Crystals of space group P4/mmm that contain sulfur: calculated density and lattice parameter a

The table lists the density and lattice parameter a of 13 crystals of space group P4/mmm that contain sulfur, as calculated at the WC level with SIESTA 5.4.2. The column for the mean atomic mass is given by the formula and does not depend on the calculations.

```json
[
  {"crystal": "CaCuS2", "density (g/cm³)": 3.612, "mean atomic mass (u)": 41.9, "a (Å)": 4.575},
  {"crystal": "KLaSn2S6", "density (g/cm³)": 4.002, "mean atomic mass (u)": 60.8, "a (Å)": 4.927},
  {"crystal": "La2NiSiS6", "density (g/cm³)": 4.872, "mean atomic mass (u)": 55.7, "a (Å)": 4.566},
  {"crystal": "Al2TeS", "density (g/cm³)": 4.135, "mean atomic mass (u)": 53.4, "a (Å)": 3.930},
  {"crystal": "Sn2SeS", "density (g/cm³)": 5.626, "mean atomic mass (u)": 87.1, "a (Å)": 4.173},
  {"crystal": "NaLaSn2S6", "density (g/cm³)": 3.924, "mean atomic mass (u)": 59.2, "a (Å)": 4.897},
  {"crystal": "Ga2TeS", "density (g/cm³)": 5.700, "mean atomic mass (u)": 74.8, "a (Å)": 3.946},
  {"crystal": "Pb4Te2SeS", "density (g/cm³)": 8.049, "mean atomic mass (u)": 149.4, "a (Å)": 6.268},
  {"crystal": "CsLaSn2S6", "density (g/cm³)": 4.575, "mean atomic mass (u)": 70.2, "a (Å)": 4.970},
  {"crystal": "Pb2SeS", "density (g/cm³)": 7.878, "mean atomic mass (u)": 131.4, "a (Å)": 4.272},
  {"crystal": "Pb2TeS", "density (g/cm³)": 7.885, "mean atomic mass (u)": 143.5, "a (Å)": 4.405},
  {"crystal": "K2TaNbS6", "density (g/cm³)": 4.033, "mean atomic mass (u)": 54.4, "a (Å)": 4.821},
  {"crystal": "BaCa2PbS", "density (g/cm³)": 4.493, "mean atomic mass (u)": 91.3, "a (Å)": 5.354}
]
```

Within this table, the mean atomic mass shows no recognisable trend with the lattice parameter a. The lattice parameter a ranges from 3.930 Å for Al2TeS to 6.268 Å for Pb4Te2SeS. Such calculations leave open whether all of these crystals can be produced, and some of them exist only on paper.